The Debye temperature and mean nearest-neighbour distance of 9 crystals of space group P4/mmm were calculated with EAM, using LAMMPS 22 Jul 2025, and are collected in the table.

```
crystal    elastic Debye temperature (K)  mean nearest-neighbour distance (Å)
Ta4Co2WMo                          250.8                                2.744
AgPd                               251.4                                2.795
CoNiPt4                            271.7                                2.602
CuAg                               298.0                                2.738
Fe5Pd4Pt                           315.6                                2.636
Fe7Pd6Pt                           319.8                                2.641
CoNi6Pt                            384.9                                2.489
Fe2Ni9Pt                           390.2                                2.489
NiCu                               426.2                                2.515
```

The Debye temperature ranges from 250.8 K for Ta4Co2WMo to 426.2 K for NiCu. There is a general tendency for the Debye temperature to decrease as the mean nearest-neighbour distance increases. Fe7Pd6Pt and CoNiPt4 go against this: Fe7Pd6Pt has the larger mean nearest-neighbour distance (2.641 Å against 2.602 Å), yet its Debye temperature is higher (319.8 K against 271.7 K). Splitting the table, the 4 crystals that contain nickel average 368.2 K in Debye temperature, while the others average 287.1 K.